**Computed volume per atom and density for a set of crystals that contain boron**

Listed below are the volume per atom and density of 10 crystals that contain boron, as obtained from calculations at the PBE level with the unnamed code. The mean atomic mass is determined by the formula of each crystal and is therefore independent of the calculations.

```
crystal  structure  volume per atom (Å³)  mean atomic mass (u)  density (g/cm³)
B3O         I4/mmm                  8.38                  12.1              2.4
SiB4          P3m1                  9.48                  14.3              2.5
CaBC      P6_3/mmc                 10.38                  21.0              3.4
Sc3BN2      P6/mmm                 13.11                  28.9              3.7
Al2B2As     P4/mmm                 14.53                  30.1              3.4
Na3ZrB    P6_3/mmc                 23.73                  34.2              2.4
Sc3BP2       P-3m1                 17.50                  34.6              3.3
Y3B2        P6/mmm                 21.48                  57.7              4.5
In2B        I4/mmm                 19.73                  80.1              6.7
ScPt3B       Pm-3m                 15.40                 128.2             13.8
```

With a volume per atom of 23.73 Å³, Na3ZrB stands at the top of the set. B3O stands at the bottom, with 8.38 Å³. Crystals with a larger volume per atom tend to have a higher mean atomic mass as well, although the trend is not without exceptions. Na3ZrB and ScPt3B go against this tendency. Na3ZrB has the larger volume per atom of the two (23.73 Å³ against 15.40 Å³). Yet its mean atomic mass is lower: 34.2 u against 128.2 u.

It is known that PBE slightly overestimates volumes and, accordingly, underestimates densities.